# Calculated lattice parameter c and mean nearest-neighbour distance for crystals of space group P-62m that contain tin

Here you will find 6 crystals of space group P-62m that contain tin together with their lattice parameter c and mean nearest-neighbour distance. Every value comes from a PBEsol calculation run in GPAW.

\begin{tabular}{lrr}
\hline
crystal & c (Å) & mean nearest-neighbour distance (Å) \\
\hline
YGaSn & 4.1887 & 2.7688 \\
Ti3Co3Si2Sn & 3.9076 & 2.3877 \\
CaCdSn & 4.6417 & 3.0095 \\
ScCdSn & 4.1482 & 2.8582 \\
ScAgSn & 4.2904 & 2.8121 \\
Ni6Sn2B & 3.0343 & 2.2538 \\
\hline
\end{tabular}

Looking at lattice parameter c and mean nearest-neighbour distance side by side, most crystals with a larger lattice parameter c also show a larger mean nearest-neighbour distance. The trend does not hold for YGaSn and ScCdSn. YGaSn has a larger lattice parameter c than ScCdSn (4.1887 Å and 4.1482 Å). Its mean nearest-neighbour distance of 2.7688 Å is still smaller than the 2.8582 Å of ScCdSn. Of all entries, Ni6Sn2B has the smallest lattice parameter c and CaCdSn the largest, at 3.0343 Å and 4.6417 Å respectively.